**Table of ionisation energy, electron affinity and minimum direct gap for films with (010) faces**

Listed here are ionisation energy, electron affinity and minimum direct gap for 15 films with (010) faces. The values were obtained from calculations with PBE in VASP 6.6.1. Before these calculations, the structures were relaxed with PBEsol.

```
crystal,crystal structure,film,ionisation energy (eV),electron affinity (eV),minimum direct gap (eV)
TaAlO4(010),Pbcn,11.3 Å,7.038,3.6,3.454
HfSnO4(010),–,"10 Å, O at the surface",6.947,5.5,1.494
HfTiO4(010),P2_12_12,7.6 Å,6.468,3.8,2.625
Mg5Se2S3(010),Cm,8.2 Å,6.283,3.3,3.038
ZrHfO4(010),–,"7 Å, O at the surface",5.791,2.2,3.606
GaAlN2(010),Pmc2_1,5.4 Å,5.786,3.5,2.523
MgGeN2(010),Pna2_1,13.3 Å,5.457,3.2,2.248
AlGa2As3(010),Imm2,6.0 Å,5.189,4.9,0.757
GaCuSeS(010),Cc,15.4 Å,5.145,4.2,0.955
Al2GaAs3(010),Imm2,6.0 Å,5.144,4.9,0.708
PdSeS(010),P2_12_12_1,8.6 Å,4.796,4.6,0.384
AlIn2Sb2P(010),Imm2,8.8 Å,4.507,4.1,0.408
Bi4PClO4(010),C2/m,3.8 Å,4.287,3.3,1.111
SnPb2TeSe2(010),Imm2,9.3 Å,4.183,3.7,0.548
Li3AuS2(010),Ibam,16.9 Å,4.059,2.0,2.071
```

The minimum direct gap ranges from 0.384 eV for PdSeS(010) to 3.606 eV for ZrHfO4(010). Where the ionisation energy is higher, the minimum direct gap is usually larger too. An exception is seen for Al2GaAs3(010) and Li3AuS2(010): Al2GaAs3(010) has the higher ionisation energy of the two (5.144 eV against 4.059 eV), yet its minimum direct gap is smaller (0.708 eV against 2.071 eV). Values of minimum direct gap of 3.454 eV for TaAlO4(010) and 1.494 eV for HfSnO4(010) are found, despite nearly equal values of ionisation energy of 7.038 eV and 6.947 eV. The 5 crystals that contain oxygen have a mean minimum direct gap of 2.458 eV, against 1.364 eV for the remaining crystals.